Calculated volume per atom and density of crystals that contain antimony

The table lists the volume per atom and density of 8 crystals that contain antimony, as calculated at the HSE06 level with the unnamed plane-wave code. The column for the mean atomic mass is given by the formula and does not depend on the calculations.

```
crystal             mean atomic mass (u)  volume per atom (Å³)  density (g/cm³)
In2BiSb (P4mm)                       140                 29.80            7.806
InSb (P4/nmm)                        118                 29.00            6.773
InSb (Pmna)                          118                 27.99            7.016
AlIn3Sb4 (P3m1)                      107                 33.57            5.309
GaSb (zinc blende)                    96                 28.93            5.496
Y3Sb2S (P-3m1)                        90                 26.58            5.647
AlGa4Sb4N (R3m)                       81                 25.07            5.345
MgZnSi2Sb2As2 (C2)                    67                 25.56            4.379
```

A higher mean atomic mass is, in most cases, accompanied by a higher density. Not every pair fits. For AlIn3Sb4 the mean atomic mass is 107 u and the density is 5.309 g/cm³. For Y3Sb2S they are 90 u and 5.647 g/cm³. The density of AlIn3Sb4 is lower, although its mean atomic mass is higher. The lower density of AlIn3Sb4 compared with Y3Sb2S is obtained despite its heavier atoms. The reason is the volume per atom, which is 33.57 Å³ for AlIn3Sb4 and 26.58 Å³ for Y3Sb2S. Density being mean atomic mass over volume per atom, the difference in volume decides the result. The density ranges from 4.379 g/cm³ for MgZnSi2Sb2As2 to 7.806 g/cm³ for In2BiSb.